## C-axis product of resistivity and mean free path, elastic constant C11, Young's modulus and basal-plane Drude plasma energy calculated for crystals of space group P-6m2

Calculated values of the c-axis product of resistivity and mean free path, elastic constant C11, Young's modulus and basal-plane Drude plasma energy are reported for 6 crystals of space group P-6m2. All calculations were performed with VASP at the PBE level.

```
crystal  c-axis product of resistivity and mean free path (×10⁻¹⁶ Ω m²)  C11 (GPa)  Young's modulus (GPa)  basal-plane Drude plasma energy (eV)
AgSn3                                                            13.187      60.03                   25.0                                 7.981
TaInO2                                                          130.422     269.47                  136.8                                 5.426
HfMoN2                                                           11.999     513.75                  450.2                                 4.240
TaInS2                                                           33.961     144.54                   68.6                                 4.055
ZrWC2                                                            15.769     526.05                  382.6                                 2.797
TaNbP2                                                           36.192     278.34                  299.3                                 1.840
```

A broad positive correlation between Young's modulus and elastic constant C11 is observed, with a higher Young's modulus mostly going together with a higher elastic constant C11. One counterexample is found in HfMoN2, whose Young's modulus is higher than that of ZrWC2 (450.2 GPa against 382.6 GPa) while its elastic constant C11 is lower (513.75 GPa against 526.05 GPa). The highest Young's modulus is found for HfMoN2 (450.2 GPa), the lowest for AgSn3 (25.0 GPa).